### Density of states near the Fermi level and Fermi velocity of crystals that contain sulfur

Below are the density of states near the Fermi level and Fermi velocity of 12 crystals that contain sulfur. None of these values is measured: each was calculated with LDA, using FLEUR MaX-R8.1. Each crystal structure was first relaxed with PBE+D3(BJ), and the calculations were then performed on the relaxed structures.

| crystal | DOS within 0.2 eV of the Fermi level (states/eV per atom) | mean Fermi velocity (×10⁵ m/s) |
|---|---|---|
| NbSeS (R3m) | 0.89 | 2.331 |
| NbS2 (R3m) | 0.86 | 2.555 |
| TaS2 (R3m) | 0.74 | 2.785 |
| NiS (P4/nmm) | 1.05 | 3.394 |
| VS2 (CdI2 type) | 0.68 | 3.459 |
| TiS2 (CdI2 type) | 0.21 | 3.545 |
| TiSeS (P3m1) | 0.27 | 3.708 |
| HfTeS (P3m1) | 0.25 | 4.003 |
| AuBiS2 (P3m1) | 0.26 | 5.054 |
| GaS (NiAs type) | 0.30 | 7.397 |
| InHgSeS (P-6m2) | 0.26 | 7.585 |
| AuSbS2 (P4mm) | 0.23 | 10.477 |

NiS has the highest density of states near the Fermi level in the table, at 1.05 states/eV per atom, whereas the lowest density of states near the Fermi level belongs to TiS2, at 0.21 states/eV per atom. The Fermi velocity and the density of states near the Fermi level broadly move in opposite directions. A crystal with a higher Fermi velocity will usually have a lower density of states near the Fermi level, though not always. GaS and TiS2 go against this tendency. The Fermi velocity is higher for GaS (7.397 ×10⁵ m/s) than for TiS2 (3.545 ×10⁵ m/s), whereas the density of states near the Fermi level of GaS, 0.30 states/eV per atom, is higher than that of TiS2, 0.21 states/eV per atom. Compare NiS and VS2. Their Fermi velocities are close, 3.394 ×10⁵ m/s and 3.459 ×10⁵ m/s, yet their densities of states near the Fermi level are not: 1.05 states/eV per atom for NiS against 0.68 states/eV per atom for VS2.